**Surface energy and mean nearest-neighbour distance for a set of films that contain palladium**

The table lists 8 films that contain palladium with their surface energy and mean nearest-neighbour distance. All values were calculated with EAM in LAMMPS.

```
crystal          crystal structure    film  surface energy (J/m²)  mean nearest-neighbour distance (Å)
CoPd3(111)              Cu3Au type   8.9 Å                  1.589                               2.6411
PdPt(110)                 I4_1/amd   5.6 Å                  2.165                               2.6326
FeCoPd2(110)                  Pmmm   8.7 Å                  1.624                               2.5922
FePd(11-20)                   R-3m   6.7 Å                  1.818                               2.5790
NiPd(100)                     C2/m  13.0 Å                  1.552                               2.5618
FeNi2Pd2Pt(100)                 C2   8.7 Å                  1.752                               2.5490
Fe2PdPt(110)                  Pmmm   4.3 Å                  2.017                               2.5213
Fe3CoNiPd(010)                Amm2   3.7 Å                  1.740                               2.4892
```

We see no clear link between the mean nearest-neighbour distance and the surface energy in these data. The mean nearest-neighbour distance is largest for CoPd3(111) (2.6411 Å) and smallest for Fe3CoNiPd(010) (2.4892 Å).